## Crystals that contain cobalt: formation energy and mean nearest-neighbour distance

rev-vdW-DF2 calculations in VASP 6.6.1 supplied the formation energy and mean nearest-neighbour distance of the 12 crystals that contain cobalt in the following table. Unlike the other quantities, the mean atomic mass requires no calculation beyond the formula.

| crystal | structure | formation energy (eV/atom) | mean nearest-neighbour distance (Å) | mean atomic mass (u) |
|---|---|---|---|---|
| CoNiI4 | C2/m | −0.3676 | 2.66 | 104.20 |
| CoO2 | Fmmm | −0.4992 | 1.79 | 30.31 |
| Co2OF2 | C2/m | −1.1064 | 1.89 | 34.37 |
| CoCl3 | P6_3/mcm | −0.7745 | 2.24 | 41.32 |
| CoBiS3 | C2/m | −0.3951 | 2.32 | 72.82 |
| Co2Br5Cl | Amm2 | −0.6432 | 2.34 | 69.10 |
| CoCuO4 | Amm2 | −0.5841 | 1.89 | 31.08 |
| CoBi2Te4 | R-3m | −0.0602 | 2.89 | 141.04 |
| AlCo | Cm | −0.3909 | 2.43 | 42.96 |
| CoRuSn8 | I-4c2 | −0.0996 | 2.71 | 110.97 |
| Co2PCl | R3m | −0.1812 | 2.20 | 46.07 |
| CoIBr | R3m | −0.3675 | 2.62 | 88.58 |

The formation energy ranges from −1.1064 eV/atom for Co2OF2 to −0.0602 eV/atom for CoBi2Te4. On the whole, the mean atomic mass is higher where the formation energy is higher.

An exception is CoO2: its formation energy is higher than that of CoCl3 (−0.4992 eV/atom against −0.7745 eV/atom), yet its mean atomic mass is lower (30.31 u against 41.32 u). Another exception is found for AlCo and Co2Br5Cl. The formation energy of AlCo (−0.3909 eV/atom) is higher than that of Co2Br5Cl (−0.6432 eV/atom), whereas the mean atomic mass of AlCo, at 42.96 u, is lower than the 69.10 u obtained for Co2Br5Cl. Dividing the table by whether the crystals contain oxygen gives a mean formation energy of −0.7299 eV/atom for the 3 that do and −0.3644 eV/atom for those that do not.